This table covers 15 crystals of space group P-3m1. For each crystal it gives elastic constant C33, elastic constant C44, maximum zone-centre phonon frequency without LO shift and bulk modulus. The values come from SevenNet-0+D3(BJ) calculations run in SevenNet 0.13.0.

| crystal | C33 (GPa) | C44 (GPa) | max. phonon at Γ, no LO shift (cm⁻¹) | bulk modulus (GPa) |
|---|---|---|---|---|
| MgB2F8 | 17 | 23.9 | 1170.79 | 27.16 |
| Hf3Se2S4 | 48 | 13.9 | 331.06 | 42.57 |
| In2TeSe | 49 | 2.2 | 219.22 | 28.71 |
| In2SeS | 49 | 8.1 | 279.85 | 35.70 |
| Zr2TiVS8 | 51 | 10.5 | 349.67 | 40.45 |
| K3NaTe2O8 | 85 | 6.8 | 823.64 | 31.37 |
| Rb2BaMgP2O8 | 140 | 25.1 | 1072.61 | 74.54 |
| Ba3ZrPb2O9 | 194 | 73.4 | 701.47 | 115.57 |
| YGa2InO6 | 238 | 85.3 | 669.29 | 165.01 |
| Ga2InBiO6 | 239 | 79.2 | 621.01 | 159.51 |
| Ba3ZrHf2O9 | 284 | 104.7 | 777.87 | 165.20 |
| Mg4ZnCdO6 | 285 | 64.7 | 604.92 | 151.95 |
| AlGa2InO6 | 291 | 91.5 | 672.18 | 185.55 |
| GaInCu2O4 | 404 | 10.8 | 738.83 | 140.15 |
| ScGaCu2O4 | 417 | 12.8 | 723.48 | 137.97 |

The highest bulk modulus in the table is that of AlGa2InO6, 185.55 GPa. The lowest is that of MgB2F8, 27.16 GPa. Crystals with a higher elastic constant C44 mostly have a higher bulk modulus as well.

Compare MgB2F8 with Zr2TiVS8. The elastic constant C44 is 23.9 GPa for MgB2F8 and 10.5 GPa for Zr2TiVS8, so it is higher for MgB2F8. The bulk modulus is 27.16 GPa for MgB2F8 and 40.45 GPa for Zr2TiVS8, which is lower for MgB2F8. The 10 crystals that contain oxygen have a mean bulk modulus of 132.68 GPa. The other crystals have a mean bulk modulus of 34.92 GPa.